## Calculated formation energy, mean nearest-neighbour distance and minimum optical phonon frequency of crystals of three elements

Using SevenNet, the formation energy, mean nearest-neighbour distance and minimum optical phonon frequency were calculated at the SevenNet-0 level for 8 crystals of three elements, and the values are summarised in the following table.

| crystal | structure | formation energy (eV/atom) | mean nearest-neighbour distance (Å) | min. optical phonon at Γ (cm⁻¹) |
|---|---|---|---|---|
| TiAlNi2 | Heusler | -0.66 | 2.550 | 53 |
| Hf2GeO6 | Immm | -2.66 | 2.129 | -233 |
| CaTi2Sn2 | P4/nmm | -0.14 | 2.928 | 37 |
| CaHgAs | P6_3/mmc | -0.56 | 2.956 | -63 |
| NiCu2Sn | P2_1/m | -0.08 | 2.602 | 68 |
| KSbF6 | Fm-3m | -2.54 | 2.010 | -75 |
| GaIn2P3 | I-4m2 | -0.27 | 2.492 | 66 |
| MnFeNi6 | P4/mmm | -0.04 | 2.506 | 129 |

Crystals with a higher minimum optical phonon frequency generally have a higher formation energy as well. This tendency is not without exceptions. TiAlNi2 has a higher minimum optical phonon frequency than CaTi2Sn2 (53 cm⁻¹ against 37 cm⁻¹), yet its formation energy is lower (-0.66 eV/atom against -0.14 eV/atom). Separating the table into the 3 crystals that contain nickel and the others gives mean minimum optical phonon frequencies of 83 cm⁻¹ and -54 cm⁻¹ respectively.

In the table, imaginary phonon frequencies are given as negative values. Their presence shows that the structure is not stable in this form.